r2SCAN calculations in VASP gave the distance to the site's neighbours and maximum gap near the Fermi level listed here for 11 point defects in crystals that contain copper.

| crystal | crystal structure | defect | mean distance to neighbours (Å) | max. gap near the Fermi level (eV) |
|---|---|---|---|---|
| InCuSe2 | I-42d | Gd-doped, cell of 32 atoms | 2.752 | 0.21 |
| BaCu2Se2 | I4/mmm | S-doped, cell of 25 atoms | 2.366 | 0.71 |
| Cu2WS4 | – | 25% As, sheet | 2.395 | 1.04 |
| AlCuO2 | R-3m | Hg-doped, cell of 28 atoms | 2.206 | 0.85 |
| ZnCuAgSiTe4 | I-4 | B-doped, cell of 32 atoms | 2.325 | 0.50 |
| CuInS2 | I-42d | Ir-doped, cell of 40 atoms | 2.301 | 0.41 |
| Cu2ZnSnSe4 | I-4 | Lu-doped, cell of 32 atoms | 2.662 | 0.37 |
| Mg2InCuS4 | I-42m | Cd-doped, cell of 32 atoms | 2.547 | 1.23 |
| ScCuSe2 | I-42d | 25% Cd | 2.648 | 1.51 |
| Cu2O | Pn-3m | 25% Mg | 1.922 | 0.73 |
| Cu2HgSnS4 | I-42m | Al-doped, cell of 32 atoms | 2.271 | 0.25 |

At the top of the range in distance to the site's neighbours stood Gd-doped InCuSe2 with 2.752 Å, and at the bottom Cu2O with 25% Mg with 1.922 Å. Sorting by maximum gap near the Fermi level gave no clear order in distance to the site's neighbours. Crystals that contain selenium, 4 in all, averaged 2.607 Å in distance to the site's neighbours, against 2.281 Å for the remaining ones.